## Values of transverse speed of sound, formation energy and mean nearest-neighbour distance for crystals of space group Pmc2_1

Each row holds one of 7 crystals of space group Pmc2_1. The columns give transverse speed of sound, formation energy and mean nearest-neighbour distance. The values come from calculations with PET-OMat-S in UPET 0.3.1.

<table>
<tr><th>crystal</th><th>transverse speed of sound (km/s)</th><th>formation energy (eV/atom)</th><th>mean nearest-neighbour distance (Å)</th></tr>
<tr><td>VMoGe4</td><td>3.42</td><td>-0.12</td><td>2.59</td></tr>
<tr><td>NbPt2Si3</td><td>2.77</td><td>-0.63</td><td>2.47</td></tr>
<tr><td>Ni2SiGe</td><td>2.82</td><td>-0.36</td><td>2.32</td></tr>
<tr><td>CoPdSi2</td><td>3.39</td><td>-0.53</td><td>2.33</td></tr>
<tr><td>CuAgP2Se2</td><td>1.94</td><td>-0.08</td><td>2.29</td></tr>
<tr><td>PdPtGe2</td><td>2.05</td><td>-0.46</td><td>2.51</td></tr>
<tr><td>TiPtGe2</td><td>2.04</td><td>-0.46</td><td>2.57</td></tr>
</table>

The formation energy ranges from -0.63 eV/atom for NbPt2Si3 to -0.08 eV/atom for CuAgP2Se2. Sorting the table by the formation energy does not bring the mean nearest-neighbour distances into any clear order. Crystals that contain platinum number 3. Their formation energy averages -0.52 eV/atom. The rest average -0.27 eV/atom.